Calculated volume per atom and band gap of crystals of space group P3m1 that contain phosphorus

Below are calculated values of volume per atom and band gap for 14 crystals of space group P3m1 that contain phosphorus. The calculations used r2SCAN in GPAW 26.7.0. The column of mean atomic mass comes from the formula, not from the calculations.

```
crystal	mean atomic mass (u)	volume per atom (Å³)	band gap (eV)
In4Sb2AsP	101	30.86	0.000
MgGeP2	40	22.58	0.000
Al2PN	25	15.02	0.000
OsPbAsP	126	24.70	0.000
Al3In3P2N4	45	16.12	0.000
Zn2PBr	60	23.92	0.264
Al3SbP2	44	23.27	0.607
Al3SbAsP	51	24.12	0.858
Ga6As5P	69	22.48	1.111
Al5BP6	28	19.19	1.112
Al4GaInP6	40	21.38	1.491
AlGa2As2P	58	22.10	1.559
Ga3AsP2	58	21.31	1.650
Al2GaP3	36	20.58	1.907
```

The volume per atom is largest for In4Sb2AsP, with 30.86 Å³. It is smallest for Al2PN, with 15.02 Å³. Where the volume per atom is larger, the mean atomic mass is mostly higher too. MgGeP2 has a larger volume per atom than Ga3AsP2, at 22.58 Å³ against 21.31 Å³. Yet its mean atomic mass is lower, at 40 u against 58 u. Split the table into the 3 crystals that contain antimony and the rest. The mean volume per atom is 26.08 Å³ for the first group and 20.85 Å³ for the second.